We ran PBEsol calculations in Quantum ESPRESSO for 15 crystals that contain cobalt, and the table gives their mean nearest-neighbour distance, density of states near the Fermi level and degree of spin polarisation near the Fermi level.

```
crystal     structure  mean nearest-neighbour distance (Å)  DOS within 0.2 eV of the Fermi level (states/eV per atom)  degree of spin polarisation (%)
MnCo2Pt          Pmmm                               2.4473                                                        1.6                             5.34
Fe3CoAu2         P3m1                               2.5335                                                        1.2                            72.71
Hf2CoNiSi2        R3m                               2.4678                                                        1.2                            18.47
CoAg2Sn       Heusler                               2.7758                                                        1.2                            72.19
Co3Pd          P4/mmm                               2.4639                                                        1.1                            71.06
FeCo6Pt        P4/mmm                               2.4791                                                        1.1                            67.94
Co4Pd          I4/mmm                               2.4377                                                        1.1                            71.44
CoF3        ReO3 type                               1.8814                                                        1.0                            70.36
CoCu3            Pmm2                               2.4453                                                        0.8                            58.16
Co6WMo         P4/mmm                               2.4998                                                        0.8                             3.60
Sc2CoSiN4       P-6m2                               1.9191                                                        0.8                            15.17
CaCoO2         P4/mmm                               2.0202                                                        0.7                            73.15
AlCo2Cu2         Imm2                               2.4580                                                        0.6                            43.01
Y2Co2S3O3       P-4m2                               2.1231                                                        0.6                            34.00
FeCoB2         Pmc2_1                               1.9496                                                        0.6                            65.57
```

In this table, the density of states near the Fermi level and the degree of spin polarisation near the Fermi level are not related in any clear way. For the 3 crystals that contain iron, the mean degree of spin polarisation near the Fermi level is 68.74 %. For all other crystals it is 44.66 %.